### Table of mean nearest-neighbour distance, density and formation energy for crystals of space group Pm

The following table gives mean nearest-neighbour distance, density and formation energy for 11 crystals of space group Pm. The values were obtained with r2SCAN, as implemented in VASP.

```
crystal      mean nearest-neighbour distance (Å)  density (g/cm³)  formation energy (eV/atom)
Cu2AgGe                                     2.57            8.979                      0.1132
Co3PtGe4                                    2.35           10.000                     -0.2027
Ga2In2Sb3As                                 2.61            5.532                     -0.2591
AlIn7Sb2P6                                  2.54            4.812                     -0.3179
Pd4SiGe3                                    2.48            8.811                     -0.4457
Nb5Pt3Si8                                   2.49            8.725                     -0.4798
AlGa4In3N8                                  1.97            6.182                     -0.5273
Al2AsP                                      2.39            3.068                     -0.6851
Al3Ga2In3N8                                 1.94            5.633                     -0.7743
MgHg3O4                                     2.11            8.896                     -0.8795
La3In4BiO12                                 2.20            7.546                     -2.5249
```

The formation energy and the mean nearest-neighbour distance tend to rise together: a higher formation energy usually comes with a larger mean nearest-neighbour distance. Co3PtGe4 and Nb5Pt3Si8 run against this tendency. The formation energy is -0.2027 eV/atom for Co3PtGe4 and -0.4798 eV/atom for Nb5Pt3Si8, but the mean nearest-neighbour distance of Co3PtGe4, 2.35 Å, is smaller than that of Nb5Pt3Si8, 2.49 Å.

Another case is AlGa4In3N8, whose formation energy (-0.5273 eV/atom) is higher than that of La3In4BiO12 (-2.5249 eV/atom), while its mean nearest-neighbour distance (1.97 Å) is smaller than that of La3In4BiO12 (2.20 Å). The highest formation energy belongs to Cu2AgGe (0.1132 eV/atom). The lowest belongs to La3In4BiO12 (-2.5249 eV/atom). Whether every crystal listed here can be synthesized is not established by these calculations. Some are known only as hypothetical structures.